**Data for crystals that contain zinc: effective hole mass and volume per atom**

The table below lists the effective hole mass and volume per atom of 8 crystals that contain zinc, as I calculated them with r2SCAN in VASP. No calculation was needed for the mean atomic mass, since the formula fixes it.

```
crystal	structure	mean atomic mass (u)	hole mass (mₑ)	volume per atom (Å³)
CaZn2O3	P3m1	36	1.18	13.7
ZnGe2SnO7	C2	40	2.34	12.3
MgZnSn2O6	R3	42	1.88	11.2
Zn2SiGeP4	Pc	44	0.33	19.4
ZnBeSi2As4	I-42m	54	0.21	20.1
Sc2ZnSe4	spinel	67	0.34	23.8
ZnInAsTe	R3m	96	0.32	28.6
Zn2HgTe3	P3m1	119	0.16	30.8
```

Of the crystals listed, ZnGe2SnO7 has the largest effective hole mass (2.34 mₑ) and Zn2HgTe3 the smallest effective hole mass (0.16 mₑ). In most pairs of crystals, the one with the larger volume per atom has the smaller effective hole mass. I note ZnGe2SnO7 and MgZnSn2O6 as one departure from the rule. The volume per atom of ZnGe2SnO7 (12.3 Å³) is larger than that of MgZnSn2O6 (11.2 Å³), and still its effective hole mass, 2.34 mₑ, is larger than 1.88 mₑ. For the crystals that contain oxygen, 3 in all, the effective hole mass averages 1.80 mₑ, while the others average 0.27 mₑ.